For 10 crystals of space group Pnma, the volume per atom and minimum direct gap were calculated with optB88-vdW, using CP2K 2026.2, and the results are collected in the following table.

```
crystal,volume per atom (Å³),minimum direct gap (eV)
CsI3,48.0,1.63
CaH2,11.6,3.87
SrH2,14.7,4.02
SrCaSi,29.9,0.47
GeO,16.8,1.82
BiSCl,26.8,1.83
BaH2,18.5,3.51
SnS,26.7,1.27
Li2O,7.9,5.51
MoO3,12.8,2.72
```

In general, a larger minimum direct gap goes together with a smaller volume per atom. CsI3 and SrCaSi form an exception: with minimum direct gap values of 1.63 eV and 0.47 eV, the volume per atom of CsI3 (48.0 Å³) is larger than that of SrCaSi (29.9 Å³).